# Gap between filled and empty levels and maximum atomic spin moment of point defects in crystals that contain oxygen

For 10 point defects in crystals that contain oxygen, gap between filled and empty levels and maximum atomic spin moment were computed. The method was PBEsol0, and the program was the unnamed code. The table shows the results. These calculations start from structures relaxed with another method, PBEsol.

| crystal | crystal structure | defect | gap between filled and empty levels (eV) | max. spin moment of an atom (μB) |
|---|---|---|---|---|
| Mg3MnO4 | C2/m | O vacancy (next to 5 Mg and 1 Mn), cell of 31 atoms | 3.2 | 4.2 |
| NaLiNb2O6 | R3 | N-doped, cell of 40 atoms | 3.1 | 0.6 |
| ScFeO3 | R32 | O vacancy (next to 2 Fe), cell of 39 atoms | 2.4 | 3.9 |
| NiSb2O4 | P4_2/mbc | Ni vacancy, cell of 27 atoms | 2.3 | 1.7 |
| Hf2TiVO8 | Pm | O vacancy (site 6 of 8), cell of 23 atoms | 2.0 | 0.7 |
| Al2GaInO6 | Cm | Pb-doped, cell of 40 atoms | 1.5 | 0.3 |
| SiGeN2O | P2_1 | B-doped, cell of 30 atoms | 1.5 | 0.4 |
| Zr2HfGeO8 | Pm | Sc-doped, cell of 24 atoms | 1.3 | 0.5 |
| La2O3 | C2/m | 25% Ba, −4.5% biaxial strain in the (11-20) plane | 1.0 | 0.5 |
| SnSiO4 | P2 | Sn vacancy (site 1 of 2), cell of 35 atoms | 0.9 | 0.4 |

The O vacancy in Mg3MnO4 has the largest maximum atomic spin moment in the table, 4.2 μB. The smallest maximum atomic spin moment belongs to Pb-doped Al2GaInO6, with 0.3 μB. Sorted by maximum atomic spin moment, the crystals show a mostly rising gap between filled and empty levels. A crystal with a larger maximum atomic spin moment usually has a larger gap between filled and empty levels. Compare La2O3 with 25% Ba and Pb-doped Al2GaInO6. For La2O3 with 25% Ba, the maximum atomic spin moment is 0.5 μB, for Pb-doped Al2GaInO6 it is 0.3 μB. So the maximum atomic spin moment of La2O3 with 25% Ba is larger. But the gap between filled and empty levels of La2O3 with 25% Ba, 1.0 eV, is smaller than that of Pb-doped Al2GaInO6, 1.5 eV.